**Tin-doped crystals that contain antimony: density of states near the Fermi level and substitution energy**

For 7 tin-doped crystals that contain antimony I have computed the density of states near the Fermi level and substitution energy with PBE, using VASP 6.6.1. The results are collected in the table below.

```
crystal     crystal structure                      defect  DOS within 0.4 eV of the Fermi level (states/eV per atom)  substitution energy (eV)
InAuSb2                   R3m  Sn-doped, cell of 28 atoms                                                        0.6                      -0.3
La4BiSb                  I4mm  Sn-doped, cell of 30 atoms                                                        1.2                       0.9
CrSb2                    Pnnm  Sn-doped, cell of 24 atoms                                                        0.5                       0.3
PdSbS                   P2_13  Sn-doped, cell of 24 atoms                                                        0.4                      -0.2
Ga2InSb2As               P3m1  Sn-doped, cell of 24 atoms                                                        0.1                       0.5
Cu8SbAs3                 Amm2  Sn-doped, cell of 24 atoms                                                        0.3                       0.0
AlIn2Sb2As               P3m1  Sn-doped, cell of 24 atoms                                                        0.1                       0.4
```

The highest substitution energy in the table belongs to Sn-doped La4BiSb and the lowest to Sn-doped InAuSb2. Between substitution energy and density of states near the Fermi level the table shows no evident connection.

The defect energies here assume that any atom added or removed is exchanged with its pure element. The defects themselves are neutral.